Using the unnamed code and r2SCAN, we calculated the lattice parameter c, formation energy and minimum optical phonon frequency of 8 crystals of space group Cmc2_1 that contain nitrogen, and the table that follows lists them for each crystal.

| crystal | c (Å) | formation energy (eV/atom) | min. optical phonon at Γ (cm⁻¹) |
|---|---|---|---|
| Ga3AsN2 | 5.601 | -0.4041 | 102.29 |
| Mg2SbN3 | 5.357 | -0.5296 | 139.38 |
| Ge2N2O | 5.123 | -0.6555 | 143.86 |
| Mg2AsN3 | 5.036 | -0.6570 | 189.90 |
| TaZn2N3 | 5.376 | -0.6858 | 96.69 |
| Mg2PN3 | 4.707 | -1.1248 | 241.42 |
| Si2N2O | 4.856 | -1.8305 | 184.74 |
| Ti2N2O | 5.417 | -2.0408 | 116.24 |

As a rule, though not without exceptions, the crystals whose minimum optical phonon frequency is higher are those whose lattice parameter c is smaller. You can see an exception in Ga3AsN2 and TaZn2N3: Ga3AsN2 has the higher minimum optical phonon frequency of the two, 102.29 cm⁻¹ compared with 96.69 cm⁻¹, and still its lattice parameter c (5.601 Å) is larger than that of TaZn2N3 (5.376 Å).